**Table of band gaps for crystals with the zinc-blende structure**

We calculated the band gaps of 18 crystals with the zinc-blende structure with B3PW91, using PySCF. The results are listed below. These calculations start from structures relaxed with PBEsol. The mean atomic mass was obtained from the formula and is not an output of the runs.

| crystal | mean atomic mass (u) | band gap (eV) |
|---|---|---|
| ZnTe | 96.5 | 2.54 |
| CdS | 72.2 | 2.34 |
| BN | 12.4 | 6.33 |
| CuCl | 49.5 | 2.01 |
| CdSe | 95.7 | 1.67 |
| HgSe | 139.8 | 0.00 |
| HgTe | 164.1 | 0.00 |
| CuI | 95.2 | 2.50 |
| AlSb | 74.4 | 2.28 |
| ZnS | 48.7 | 3.58 |
| SnC | 65.4 | 2.49 |
| GaSb | 95.7 | 1.05 |
| AlP | 29.0 | 2.84 |
| BAs | 42.9 | 2.36 |
| InSb | 118.3 | 0.61 |
| GaAs | 72.3 | 1.53 |
| HgS | 116.3 | 0.38 |
| InP | 72.9 | 1.69 |

Compared pair by pair, the crystal whose mean atomic mass is higher usually has the smaller band gap. The tendency does not hold for ZnTe and CuCl. Although ZnTe has a higher mean atomic mass (96.5 u against 49.5 u), its band gap of 2.54 eV is larger than the 2.01 eV of CuCl.